## Computed density and volume per atom for crystals that contain yttrium

Using PET-MAD-S 1.6 in UPET 0.3.1, we calculated the density and volume per atom of 15 crystals that contain yttrium, and the results are listed below. The mean atomic mass is not a calculated result. It follows directly from the formula.

\begin{tabular}{lrrr}
\hline
crystal & mean atomic mass (u) & density (g/cm³) & volume per atom (Å³) \\
\hline
YMg (CsCl type) & 57 & 3.39 & 27.758 \\
RbKY2Cd2As4 (Cm) & 83 & 5.04 & 27.224 \\
Y3Ru (Pnma) & 92 & 5.67 & 26.935 \\
RbYCdN2 (P222) & 63 & 4.24 & 24.657 \\
YPtSb (half-Heusler) & 135 & 9.46 & 23.733 \\
YPt2PbP (P4/nmm) & 143 & 11.64 & 20.466 \\
YP2 (P6/mmm) & 50 & 4.49 & 18.600 \\
YNbSN2 (P-6m2) & 48 & 5.38 & 14.931 \\
LuYO3 (P6\_3/mmc) & 62 & 7.11 & 14.574 \\
Y2O3 (P-3m1) & 45 & 5.52 & 13.587 \\
YInB2N4 (P2/m) & 35 & 4.39 & 13.292 \\
Y2AlInN4 (I-4m2) & 47 & 6.11 & 12.768 \\
YAlGa2N4 (P3m1) & 39 & 5.09 & 12.706 \\
Y2ScAlN4 (C2/m) & 38 & 5.18 & 12.258 \\
YSc3Ga3In2N9 (P31m) & 44 & 6.45 & 11.274 \\
\hline
\end{tabular}

A higher mean atomic mass mostly comes with a larger volume per atom in this table, though not in every case. Exceptions exist. For YPt2PbP, the mean atomic mass is 143 u and the volume per atom 20.466 Å³, for YMg they are 57 u and 27.758 Å³, so the mean atomic mass of YPt2PbP is higher while its volume per atom is smaller. Likewise, the mean atomic mass of YSc3Ga3In2N9 (44 u) is higher than that of YInB2N4 (35 u), yet the volume per atom of YSc3Ga3In2N9 is smaller, at 11.274 Å³ against 13.292 Å³. A similar mean atomic mass does not guarantee a similar volume per atom. For RbYCdN2 the values are 63 u and 24.657 Å³, for LuYO3 they are 62 u and 14.574 Å³.